This table covers 9 crystals that contain sulfur. For each crystal it gives density, minimum direct gap and volume per atom. The values come from PBE+D3(BJ) calculations run in Quantum ESPRESSO 7.5.

```
crystal      structure  density (g/cm³)  minimum direct gap (eV)  volume per atom (Å³)
Al8Se7S           P3m1            3.450                      2.1                24.088
CdS        zinc blende            4.766                      1.1                25.167
SbSBr             Pnma            4.952                      1.8                26.126
GaIn3S4             Cm            4.499                      0.8                25.025
AuSO3           P2_1/m            6.564                      0.4                14.016
Ga4TeSeS2          R3m            4.743                      0.4                24.049
InBi2SbS6          R3m            5.830                      0.6                24.123
SnS2             Fd-3m            4.377                      1.2                23.119
La2SeS2          P-3m1            3.777                      1.9                37.007
```

The density ranges from 3.450 g/cm³ for Al8Se7S to 6.564 g/cm³ for AuSO3. Sorting by minimum direct gap gives a rough picture of the density. Crystals with a larger minimum direct gap mostly have a lower density. Compare SbSBr with GaIn3S4. The minimum direct gap is 1.8 eV for SbSBr and 0.8 eV for GaIn3S4, so it is larger for SbSBr. The density is 4.952 g/cm³ for SbSBr and 4.499 g/cm³ for GaIn3S4, which is higher for SbSBr.